# Computed density, mean nearest-neighbour distance and formation energy for crystals of space group Pm-3n

The table lists the calculated density, mean nearest-neighbour distance and formation energy of 6 crystals of space group Pm-3n. All values were obtained with MACE-MPA-0 in MACE 0.3.16.

| crystal | density (g/cm³) | mean nearest-neighbour distance (Å) | formation energy (eV/atom) |
|---|---|---|---|
| Ta3Sb | 14.908 | 2.7231 | −0.0921 |
| V3Pb | 9.493 | 2.5803 | 0.2416 |
| V3Ge | 7.119 | 2.4298 | −0.3269 |
| V3Sn | 7.374 | 2.5550 | −0.0588 |
| V3Si | 5.917 | 2.4015 | −0.4615 |
| V3Ni | 6.977 | 2.3947 | −0.1456 |

In general, a larger mean nearest-neighbour distance is accompanied by a higher density. This trend is not followed by V3Si and V3Ni. For V3Si, the mean nearest-neighbour distance is 2.4015 Å and the density is 5.917 g/cm³, while for V3Ni they are 2.3947 Å and 6.977 g/cm³. Thus the mean nearest-neighbour distance of V3Si is larger, but its density is lower. The mean nearest-neighbour distance ranges from 2.3947 Å for V3Ni to 2.7231 Å for Ta3Sb.